Work function and density of states near the Fermi level of films with (10-10) faces

9 films with (10-10) faces with their work function and density of states near the Fermi level, calculated with r2SCAN in the unnamed plane-wave code. Geometries come from a relaxation with PBE.

| crystal | crystal structure | film | work function (eV) | DOS within 0.2 eV of the Fermi level (states/eV per atom) |
|---|---|---|---|---|
| PdPtSi(10-10) | P-62m | 22.4 Å | 4.862 | 0.22 |
| MgIn5(10-10) | P-62m | 10.1 Å | 4.089 | 0.42 |
| Ni3W2Si(10-10) | P6_3/mmc | 12.3 Å | 4.766 | 1.06 |
| HfOs2(10-10) | P6_3/mmc | 13.5 Å | 4.135 | 1.06 |
| Zr3VRu3Si2(10-10) | P-62m | 17.2 Å | 3.446 | 0.70 |
| ReB2(10-10) | P6_3/mmc | 5.0 Å | 4.586 | 0.30 |
| NiMoP2(10-10) | P6_3/mmc | 5.8 Å | 4.922 | 0.59 |
| PtSb2(10-10) | P-3m1 | 13.8 Å | 4.652 | 0.45 |
| CoRh(10-10) | R-3m | 3.8 Å | 4.647 | 1.03 |

For PtSb2(10-10) and CoRh(10-10), work function is nearly equal at 4.652 eV and 4.647 eV, yet density of states near the Fermi level is 0.45 states/eV per atom and 1.03 states/eV per atom. Work function and density of states near the Fermi level show no clear relation in this table.